The following values of the band gaps refer to 6 crystals of space group R-3m that contain nitrogen and were obtained from PW91 calculations performed with GPAW. The calculations start from structures that had already been relaxed at the PBE level. The column giving the mean atomic mass follows from the formula and therefore carries no computational uncertainty.

| crystal | band gap (eV) | mean atomic mass (u) |
|---|---|---|
| CaCN2 | 3.6 | 20.03 |
| Li4IN | 1.8 | 28.11 |
| ScGaN2 | 1.5 | 35.67 |
| ZrNbN2 | 0.0 | 53.04 |
| NbMoN2 | 0.0 | 54.22 |
| Ba2N | 0.0 | 96.22 |

Taken as a whole, the data suggest that a higher mean atomic mass is usually accompanied by a smaller band gap.